Elastic constant C44 and shear modulus of crystals that contain niobium

We ran CHGNet 0.3.0 calculations in the chgnet package for 13 crystals that contain niobium. The table shows the resulting elastic constant C44 and shear modulus.

```
crystal            structure  C44 (GPa)  shear modulus (GPa)
NbN                   I4_1md      61.68                   79
Li2TaNbO6                R-3      91.15                   77
Li2NbVO6                 R-3      84.79                   75
Ba2NbFeO6             P4/mmm      57.84                   62
NbCo3             Cu3Au type      93.11                   61
NbN                  WC type      67.14                   60
Li2NbBiO6                 R3      63.34                   53
Sr3HfNb2O9            P4/mmm      34.06                   53
BaNbO3      cubic perovskite      39.27                   49
LiNbO3                   R3c      43.03                   43
NbP                   I4_1md      39.21                   37
Ba2NbBiO6             P4/mmm      17.68                   36
NbAs                  I4_1md      32.59                   30
```

Compare the shear modulus and elastic constant C44 columns. Mostly, where the shear modulus is higher, the elastic constant C44 is higher too. Not all crystals follow it. NbN (I4_1md) has a higher shear modulus than NbCo3, 79 GPa versus 61 GPa. Its elastic constant C44, however, is lower: 61.68 GPa versus 93.11 GPa. Sr3HfNb2O9 and LiNbO3 are also an exception. Sr3HfNb2O9 has the higher shear modulus (53 GPa against 43 GPa). But its elastic constant C44 is lower: 34.06 GPa against 43.03 GPa. In the series NbN (I4_1md) 79 GPa, NbP 37 GPa, NbAs 30 GPa, one element is replaced by the next one down its group. Each time, the shear modulus decreases.